**Table of elastic constant C12 and density, crystals of space group P4/mmm**

The table below lists elastic constant C12 and density for 18 crystals of space group P4/mmm, calculated with PET-OMat-S in UPET.

```
crystal     C12 (GPa)  density (g/cm³)
NiAgIr2         196.6            15.96
Al6CoPtIr4      122.6            12.09
InFePd6         123.2            10.80
Fe6CuPt         111.2            10.01
CoNi2Pd          84.4             9.78
Nb2MnFe         132.4             8.49
CuGeTe2          61.4             6.86
Sr2VPtO6        108.7             6.83
W2TeO9           10.2             6.21
Ba2NbFeO6        88.9             6.17
ReTcO6          234.2             5.89
Mg2CoAg          59.1             5.56
CsCd4P3          13.9             5.18
Ge2SeS           70.3             4.94
ScAl2GaN4        34.5             4.82
ScAlAs2          60.8             4.58
Na4SrSe2I2       15.2             3.00
CsRbCa2Cl6       10.1             2.63
```

Density ranges from 2.63 g/cm³ for CsRbCa2Cl6 to 15.96 g/cm³ for NiAgIr2. There is a positive tendency between elastic constant C12 and density. Where the elastic constant C12 is higher, the density is mostly higher too. Compare ReTcO6 with CoNi2Pd: elastic constant C12 234.2 GPa against 84.4 GPa, so ReTcO6 has the higher elastic constant C12. Its density, 5.89 g/cm³, is still lower than the 9.78 g/cm³ of CoNi2Pd.